We report band gap and surface energy of 8 films with (100) faces, all computed with r2SCAN using VASP.

```
crystal	crystal structure	film	band gap (eV)	surface energy (J/m²)
ZrTiSi3Ge(100)	C2	8.7 Å	0.00	1.5
NbAl5Ni2(100)	I4/mmm	9.8 Å	0.00	1.9
ThPt2B2C(100)	I4/mmm	7.6 Å	0.00	2.2
BeAg2SnSe4(100)	I-4	14.7 Å	0.00	0.7
ScPd7As2(100)	I4/mmm	4.0 Å	0.00	1.4
Sr4MgZnN4(100)	Cmmm	8.1 Å	0.51	0.5
NaCuSe(100)	P4/nmm	10.1 Å	0.52	0.5
MnSeO3(100)	Pnma	9.0 Å	1.97	0.6
```

Surface energy and band gap tend to move in opposite directions across the table. An exception is MnSeO3(100): its surface energy is higher than that of Sr4MgZnN4(100) (0.6 J/m² against 0.5 J/m²), yet its band gap is larger (1.97 eV against 0.51 eV). Crystals that contain selenium (3 in total) average 0.6 J/m² in surface energy, the others 1.5 J/m².